### Data set on crystals that contain fluorine: volume per atom, band gap and Fermi velocity

This section reports the volume per atom, band gap and Fermi velocity of 9 crystals that contain fluorine. The values were calculated with VASP, using PBE+D3(BJ).

| crystal | structure | volume per atom (Å³) | band gap (eV) | mean Fermi velocity (×10⁵ m/s) |
|---|---|---|---|---|
| TaSbF | P3m1 | 18.43 | 0.0 | 5.9 |
| NaCuF2 | P4/mmm | 11.91 | 0.0 | 1.8 |
| CdHgSbF | P-6m2 | 26.83 | 0.0 | 6.0 |
| LiCuF2 | P4/mmm | 10.53 | 0.0 | 2.0 |
| YAgNF | P3m1 | 16.73 | 0.0 | 2.6 |
| CuAgF2 | P4/mmm | 13.60 | 0.0 | 1.7 |
| ZrF | R-3m | 16.57 | 0.0 | 2.4 |
| SnSbF | P-6m2 | 20.38 | 0.0 | 7.0 |
| TaAsF | P3m1 | 16.25 | 0.0 | 7.1 |

The volumes per atom range from 10.53 Å³ for LiCuF2 to 26.83 Å³ for CdHgSbF. A broad positive relation between Fermi velocity and volume per atom is observed: a higher Fermi velocity mostly goes with a larger volume per atom. Compare TaAsF and TaSbF: the Fermi velocity is higher for TaAsF (7.1 ×10⁵ m/s against 5.9 ×10⁵ m/s), whereas the volume per atom of TaAsF is smaller (16.25 Å³ against 18.43 Å³). This does not follow the tendency. Separating the 3 crystals that contain antimony from the others gives mean volumes per atom of 21.88 Å³ and 14.27 Å³, respectively. A comparison of TaSbF and CdHgSbF shows that a similar Fermi velocity (5.9 ×10⁵ m/s, 6.0 ×10⁵ m/s) does not imply a similar volume per atom (18.43 Å³, 26.83 Å³).